Computed change in volume per atom, substitution energy and distance to the site's neighbours of selected antimony-doped crystals

This table contains calculated values of change in volume per atom, substitution energy and distance to the site's neighbours for 10 antimony-doped crystals. All calculations were done in UPET using PET-OMAD-S.

| crystal | crystal structure | defect | change in volume (%) | substitution energy (eV) | mean distance to neighbours (Å) |
|---|---|---|---|---|---|
| Mg2ZnO3 | P-3m1 | Sb-doped, +1.2% biaxial strain in the (0001) plane, cell of 24 atoms | 4.175 | 7.41 | 2.2672 |
| ZnO | rock salt | Sb-doped, cell of 54 atoms | 2.781 | 2.64 | 2.2577 |
| NiPt4Mo2Si5 | Pm | Sb-doped, cell of 24 atoms | 2.369 | 0.84 | 2.6874 |
| V3Si | Pm-3n | Sb-doped, cell of 32 atoms | 2.012 | 1.19 | 2.6917 |
| Ge7Sn | R3m | Sb-doped, cell of 32 atoms | 1.959 | 0.53 | 2.6591 |
| SiGe7 | P3m1 | Sb-doped, cell of 48 atoms | 1.507 | 0.64 | 2.6497 |
| HgS | P6_3mc | Sb-doped, cell of 36 atoms | 1.167 | 0.71 | 2.6404 |
| HfCdAu2Sn2 | R3m | Sb-doped, cell of 24 atoms | 0.619 | 0.42 | 3.0953 |
| SiSn | Pmma | Sb-doped, cell of 32 atoms | 0.236 | 0.30 | 2.7215 |
| Sc5Pb3 | P6_3/mcm | Sb-doped, cell of 32 atoms | -0.601 | -1.00 | 3.1359 |

For most crystals in the table, a higher substitution energy corresponds to a larger change in volume per atom. This does not hold for Sb-doped HgS and Sb-doped Ge7Sn: Sb-doped HgS has the higher substitution energy of the two, 0.71 eV compared with 0.53 eV, while its change in volume per atom of 1.167 % is smaller than the 1.959 % of Sb-doped Ge7Sn. Sb-doped Mg2ZnO3 has the highest substitution energy (7.41 eV) and Sb-doped Sc5Pb3 the lowest (-1.00 eV). Only neutral defects are considered, with energies given for exchange of atoms with the pure elements.